# Screening of films with (100) faces: mean nearest-neighbour distance, surface energy and work function

For each of 13 films with (100) faces, the mean nearest-neighbour distance, surface energy and work function given in the table were obtained from r2SCAN calculations carried out with the unnamed code.

| crystal | crystal structure | film | mean nearest-neighbour distance (Å) | surface energy (J/m²) | work function (eV) |
|---|---|---|---|---|---|
| Si2GeSnC2(100) | Imm2 | 7.8 Å | 2.0089 | 1.675 | 4.8 |
| TiGe2(100) | Fddd | 4.9 Å | 2.4181 | 0.939 | 4.7 |
| FeSe2(100) | Pnnm | 21.2 Å | 2.3372 | 1.728 | 4.7 |
| InNiPdSb(100) | Pmn2_1 | 7.3 Å | 2.5470 | 1.057 | 4.5 |
| ThRhSi3(100) | I4mm | 4.2 Å | 2.5411 | 1.365 | 4.4 |
| VNi2(100) | Immm | 5.0 Å | 2.3921 | 2.926 | 4.4 |
| AuSn4(100) | Ccce | 9.8 Å | 2.7794 | 0.502 | 4.3 |
| LaIrGe3(100) | I4mm | 8.9 Å | 2.5816 | 1.063 | 4.2 |
| AuPdSn8(100) | C222 | 6.6 Å | 2.7740 | 0.423 | 4.0 |
| Al3NiRu(100) | I4mm | 6.1 Å | 2.4325 | 2.450 | 4.0 |
| BaAl4(100) | I4/mmm | 9.0 Å | 2.8494 | 0.851 | 3.5 |
| La2InNi2(100) | P4/mbm | 3.8 Å | 2.5149 | 0.994 | 2.3 |
| Ba2PdO3(100) | Immm | 9.7 Å | 2.1957 | 1.249 | 2.3 |

- BaAl4(100) shows the largest mean nearest-neighbour distance in the set, 2.8494 Å, while the smallest mean nearest-neighbour distance, 2.0089 Å, is found for Si2GeSnC2(100).
- For most pairs of crystals in the table, the one with the larger mean nearest-neighbour distance has the lower surface energy.
- Al3NiRu(100) and Ba2PdO3(100) go against this tendency. Al3NiRu(100) has the larger mean nearest-neighbour distance of the two (2.4325 Å against 2.1957 Å). Yet its surface energy is higher: 2.450 J/m² against 1.249 J/m².
- With mean nearest-neighbour distance values of 2.4181 Å and 2.4325 Å, TiGe2(100) and Al3NiRu(100) are almost indistinguishable in this respect, whereas their surface energy values, 0.939 J/m² and 2.450 J/m², are clearly distinct.